Current results on electron affinity and minimum direct gap for films with (001) faces

So far I have finished 9 films with (001) faces. The table shows their electron affinity and minimum direct gap, all calculated with HSEsol in VASP 6.6.1. The starting point was a set of structures relaxed earlier with r2SCAN.

| crystal | crystal structure | film | electron affinity (eV) | minimum direct gap (eV) |
|---|---|---|---|---|
| Ta2O5(001) | C2/c | 5.4 Å | 4.52 | 4.2 |
| MgTe(001) | rock salt | 11.9 Å | 4.16 | 1.7 |
| TiO2(001) | Pnma | 4.5 Å | 3.80 | 3.6 |
| YWN3(001) | C2/c | 11.6 Å | 3.71 | 2.6 |
| ScGaO3(001) | Pnma | 10.0 Å | 3.08 | 4.4 |
| MgZnO2(001) | I4_1/amd | 6.4 Å | 2.69 | 4.3 |
| YbS(001) | rock salt | 8.5 Å | 2.56 | 3.0 |
| CaTiO3(001) | Pnma | 5.3 Å | 2.55 | 4.6 |
| BeO(001) | P4_2/mnm | 8.1 Å | 1.28 | 7.0 |

I see a general tendency for a larger minimum direct gap to go with a smaller electron affinity. I note an exception in Ta2O5(001) compared with YWN3(001): its minimum direct gap is larger (4.2 eV versus 2.6 eV), while its electron affinity is larger (4.52 eV versus 3.71 eV).